This table records the maximum gap near the Fermi level, distance to the site's neighbours, maximum atomic spin moment and change in volume per atom obtained for 11 titanium-doped crystals. All values were calculated with HSE06 in the unnamed code.

```
crystal   crystal structure                      defect  max. gap near the Fermi level (eV)  mean distance to neighbours (Å)  max. spin moment of an atom (μB)  change in volume (%)
ZnS                wurtzite  Ti-doped, cell of 36 atoms                                 1.7                            2.460                               1.6                 1.101
BaMoO4               I4_1/a  Ti-doped, cell of 24 atoms                                 3.1                            1.830                               0.8                 0.977
LaVO4              I4_1/amd  Ti-doped, cell of 36 atoms                                 4.1                            1.803                               0.2                 0.824
Bi2SiO5              Cmc2_1  Ti-doped, cell of 32 atoms                                 2.4                            2.206                               0.8                 0.570
CaVO2                  C2/m  Ti-doped, cell of 32 atoms                                 1.9                            2.213                               2.4                 0.411
Ca2VO3                 C2/m  Ti-doped, cell of 48 atoms                                 1.9                            2.228                               2.4                 0.232
Sc6TeO12                R-3  Ti-doped, cell of 38 atoms                                 2.6                            1.990                               0.2                −0.094
CdSiP2                I-42d  Ti-doped, cell of 40 atoms                                 1.4                            2.515                               1.4                −0.254
Al4Bi2O9               Pbam  Ti-doped, cell of 30 atoms                                 2.6                            1.972                               0.7                −0.860
CaF2               fluorite  Ti-doped, cell of 48 atoms                                 5.9                            2.291                               1.6                −1.053
LaCO                   C2/m  Ti-doped, cell of 24 atoms                                 3.1                            1.967                               0.1                −6.645
```

As a tendency, the maximum atomic spin moment was larger for crystals with a larger distance to the site's neighbours. One exception was Ti-doped CdSiP2: its distance to the site's neighbours was larger than that of Ti-doped CaVO2 (2.515 Å against 2.213 Å), yet its maximum atomic spin moment was smaller (1.4 μB against 2.4 μB). A further case was recorded for Ti-doped Sc6TeO12 and Ti-doped BaMoO4: although the distance to the site's neighbours of Ti-doped Sc6TeO12 (1.990 Å) was larger than that of Ti-doped BaMoO4 (1.830 Å), the maximum atomic spin moment of Ti-doped Sc6TeO12 (0.2 μB) was smaller than that of Ti-doped BaMoO4 (0.8 μB).